This table covers 6 crystals of space group R3m. The columns give band gap, effective electron mass and effective hole mass, calculated with MS2 using VASP. These calculations start from structures already relaxed with PBEsol. No calculation was needed for the mean atomic mass. The formula gives it.

```json
[
  {"crystal": "Ga3InP4", "band gap (eV)": 1.521, "electron mass (mₑ)": 0.162, "mean atomic mass (u)": 55.99, "hole mass (mₑ)": 0.3},
  {"crystal": "Y2Sc2GaN5", "band gap (eV)": 0.647, "electron mass (mₑ)": 0.303, "mean atomic mass (u)": 40.75, "hole mass (mₑ)": 0.6},
  {"crystal": "B5As2P3", "band gap (eV)": 1.437, "electron mass (mₑ)": 0.309, "mean atomic mass (u)": 29.68, "hole mass (mₑ)": 0.3},
  {"crystal": "Mg4TeSeS2", "band gap (eV)": 1.910, "electron mass (mₑ)": 0.258, "mean atomic mass (u)": 45.99, "hole mass (mₑ)": 0.5},
  {"crystal": "AlIn3SbP3", "band gap (eV)": 0.645, "electron mass (mₑ)": 0.123, "mean atomic mass (u)": 73.27, "hole mass (mₑ)": 0.2},
  {"crystal": "LiGaTeS", "band gap (eV)": 1.712, "electron mass (mₑ)": 0.281, "mean atomic mass (u)": 59.08, "hole mass (mₑ)": 0.3}
]
```

On the whole, the effective electron mass drops as the mean atomic mass rises. The tendency does not hold for LiGaTeS and Ga3InP4. LiGaTeS has a higher mean atomic mass (59.08 u vs. 55.99 u). Its effective electron mass is nonetheless larger (0.281 mₑ vs. 0.162 mₑ). For the effective electron mass, AlIn3SbP3 marks the low end of the table and B5As2P3 the high end.